# A look at crystals of three elements through their minimum direct gaps

For 8 crystals of three elements, we calculated the minimum direct gaps with RPBE+D3(BJ), using PySCF. The results are collected in the table that follows. These calculations start from structures that had already been relaxed, using PBEsol rather than the method applied here. The mean atomic mass in the table is not a result of the calculations. It follows directly from the chemical formula.

```
crystal   structure  minimum direct gap (eV)  mean atomic mass (u)
Al3P2N         P3m1                    0.151                    26
HgZnTe2        P3m1                    0.346                   130
AlGa2Sb3       P3m1                    0.377                    89
AlInAs2         R3m                    0.664                    73
AlGa2As3       P3m1                    0.814                    65
Cu2AgI3       I-4m2                    1.152                   103
Al3In2P5       Imm2                    1.764                    47
AlGa2N3        P3m1                    2.434                    35
```

Knowing the minimum direct gap of a crystal here tells us little about its mean atomic mass. No crystal here exceeds AlGa2N3 in minimum direct gap, which reaches 2.434 eV, and none falls below Al3P2N, at 0.151 eV.